**Calculated surface energy, band gap, ionisation energy and mean nearest-neighbour distance of films that contain oxygen**

Using PW91 in SIESTA, the surface energy, band gap, ionisation energy and mean nearest-neighbour distance were calculated for 13 films that contain oxygen, and these values make up the table below.

```
crystal        crystal structure    film  surface energy (J/m²)  band gap (eV)  ionisation energy (eV)  mean nearest-neighbour distance (Å)
YTaO4(010)                  P2/c   5.4 Å                  0.627            4.6                   7.471                               1.9525
Al2O3(100)                  C2/m   5.8 Å                  0.818            4.2                   7.180                               1.8048
MgO(001)               rock salt   4.2 Å                  1.014            3.6                   5.194                               2.1313
GeO2(0001)                P3_121  13.4 Å                  0.663            3.0                   8.237                               1.7808
TaInO4(010)                 P2/c  17.4 Å                  0.758            2.9                   6.995                               1.9717
BaO2(001)                 I4/mmm  13.8 Å                  0.267            2.5                   4.195                               1.9114
MgZnO2(11-20)               P3m1   4.9 Å                  1.299            2.3                   5.613                               1.9385
SnO2(100)                 rutile   4.8 Å                  1.086            1.4                   7.790                               2.0636
Mg2ZnO3(001)                Immm   9.1 Å                  2.213            1.4                   4.101                               2.0605
TiO2(001)               P4_2/mnm   4.4 Å                  1.978            1.3                   5.239                               1.8812
ZnO(10-10)              wurtzite   8.4 Å                  1.060            1.2                   5.964                               1.9336
ZrSiO4(110)                F-43m   8.8 Å                  1.429            1.1                   5.845                               1.6911
Au2O3(010)                  Fdd2   9.7 Å                  1.235            0.2                   6.488                               2.0115
```

Of all the crystals in the table, YTaO4(010) has the largest band gap at 4.6 eV, while Au2O3(010) has the smallest band gap at 0.2 eV. The band gap and the surface energy appear to be inversely linked, since a larger band gap generally comes with a lower surface energy in this set. When Al2O3(100) and BaO2(001) are compared, the tendency is reversed: Al2O3(100) has the larger band gap, 4.2 eV against 2.5 eV, yet its surface energy is higher, 0.818 J/m² against 0.267 J/m².